**Calculated minimum optical phonon frequency, formation energy, density and maximum zone-centre phonon frequency without LO shift of crystals of four elements**

The table lists the minimum optical phonon frequency, formation energy, density and maximum zone-centre phonon frequency without LO shift of 10 crystals of four elements, calculated with SevenNet-0 in SevenNet.

```
crystal             min. optical phonon at Γ (cm⁻¹)  formation energy (eV/atom)  density (g/cm³)  max. phonon at Γ, no LO shift (cm⁻¹)
ZnIn2SiO6 (P4/mmm)                           −263.8                      −1.289            6.558                                   868
SrCaZr2O6 (I-42m)                            −135.3                      −3.240            4.828                                   782
CuGeSN (P6_3mc)                              −116.4                       0.589            3.873                                   887
BaSrI2F2 (P2_1/m)                              20.1                      −2.906            4.026                                   321
PtPb3Te2Se2 (Pm)                               21.3                      −0.388            8.285                                   210
CoNi2Pt2Si4 (P3m1)                             45.8                      −0.415            8.893                                   414
La2PdPtBi2 (R3m)                               46.5                      −1.019            9.761                                   111
La2LuScO6 (P3m1)                               48.5                      −3.439            6.806                                   642
InAgAuPd (P3m1)                                76.2                      −0.129           10.268                                   180
VMo2Si5Ge (Cm)                                100.0                      −0.455            6.141                                   339
```

Where the maximum zone-centre phonon frequency without LO shift was higher, the density was usually lower. A counterexample was ZnIn2SiO6 compared with BaSrI2F2. Its maximum zone-centre phonon frequency without LO shift of 868 cm⁻¹ exceeded the 321 cm⁻¹ of BaSrI2F2, but its density of 6.558 g/cm³ was higher than the 4.026 g/cm³ of BaSrI2F2. A further exception appeared when La2LuScO6 was compared with VMo2Si5Ge. Despite the higher maximum zone-centre phonon frequency without LO shift of La2LuScO6 (642 cm⁻¹, against 339 cm⁻¹ for VMo2Si5Ge), the density of La2LuScO6 came out higher: 6.806 g/cm³ for La2LuScO6 and 6.141 g/cm³ for VMo2Si5Ge. Taken as a group, the 3 crystals that contain platinum averaged 8.980 g/cm³ in density, the remaining ones 6.071 g/cm³. At the top of the range in density stood InAgAuPd with 10.268 g/cm³, and at the bottom CuGeSN with 3.873 g/cm³. Imaginary phonon frequencies were written as negative values in the table. Such a value indicated that the structure, in this form, was not stable.